For 6 crystals of space group R-3, we calculated the elastic constant C44, elastic constant C33 and bulk modulus with PET-OMat-S, using UPET, and collect the results here. These results say nothing about whether each crystal can be made, and some are known only on paper.

| crystal | C44 (GPa) | C33 (GPa) | bulk modulus (GPa) |
|---|---|---|---|
| Li2TaAsO6 | 134.97 | 305.00 | 161 |
| VInO3 | 7.51 | 34.02 | 17 |
| MgSnSe3 | 16.31 | 75.74 | 52 |
| Li2TaPO6 | 152.22 | 325.12 | 181 |
| Li2TaSbO6 | 123.33 | 277.31 | 144 |
| MnPtF6 | 32.34 | 60.49 | 22 |

Sorted by bulk modulus, the crystals fall in exactly the same order as sorted by elastic constant C33. In this set, the elastic constant C33 is highest for Li2TaPO6 (325.12 GPa) and lowest for VInO3 (34.02 GPa). Down the group, the elastic constant C33 falls at every step: Li2TaPO6 325.12 GPa, Li2TaAsO6 305.00 GPa, Li2TaSbO6 277.31 GPa. For the 3 crystals that contain tantalum, the mean elastic constant C33 is 302.48 GPa, compared with 56.75 GPa for all other entries.